# Crystals of three elements compared by static permittivity and band gap

Here we compare 7 crystals of three elements. We calculate their static permittivity and band gap with LDA, using the unnamed code. Unlike the other columns, the mean atomic mass is not a calculated result but follows from the formula.

```
crystal,structure,mean atomic mass (u),static relative permittivity,band gap (eV)
H4NF,P6_3mc,6.17,4,6.027
MgBe2N2,P-3m1,14.07,11,4.169
ScAlO3,P6_3/mmc,23.99,17,4.031
AlGaO3,R3c,28.94,12,4.217
CsCaH3,cubic perovskite,35.20,10,2.668
GaInO3,P6_3/mmc,46.51,12,1.732
Ba4ICl7,Pm,77.03,10,3.891
```

The static permittivity does not follow the band gap in any clear way across these crystals.